**Calculated substitution energy, density of states near the Fermi level and change in volume per atom of zirconium-doped crystals**

This memo reports the substitution energy, density of states near the Fermi level and change in volume per atom of 7 zirconium-doped crystals. All values were calculated with PBEsol using GPAW.

| crystal | crystal structure | defect | substitution energy (eV) | DOS within 0.4 eV of the Fermi level (states/eV per atom) | change in volume (%) |
|---|---|---|---|---|---|
| NbCo3 | Cu3Au type | Zr-doped, cell of 32 atoms | 0.08 | 1.096 | 0.769 |
| Ta3Mo2C5 | C2/m | Zr-doped, cell of 30 atoms | −0.78 | 0.355 | 0.936 |
| LaB6 | Pm-3m | Zr-doped, cell of 28 atoms | 3.15 | 0.144 | −0.840 |
| HfZn2 | cubic Laves | Zr-doped, cell of 24 atoms | −0.22 | 0.910 | 0.195 |
| LuIn3 | Cu3Au type | Zr-doped, cell of 32 atoms | 0.44 | 0.373 | −0.703 |
| ScTaC2 | R-3m | Zr-doped, cell of 28 atoms | 0.41 | 0.183 | 1.252 |
| NaGa4 | I4/mmm | Zr-doped, cell of 25 atoms | 0.45 | 0.276 | 0.151 |

The change in volume per atom tends to decrease as the substitution energy increases. Crystals whose substitution energy is higher mostly show a smaller change in volume per atom. The tendency is not followed by Zr-doped ScTaC2 and Zr-doped HfZn2. Here Zr-doped ScTaC2 has the higher substitution energy, 0.41 eV compared with −0.22 eV, while its change in volume per atom of 1.252 % is larger than the value of 0.195 % for Zr-doped HfZn2. The change in volume per atom ranges from −0.840 % for Zr-doped LaB6 to 1.252 % for Zr-doped ScTaC2.

The defects are treated as neutral, and the energies are referenced to the pure elements as the source and sink of atoms.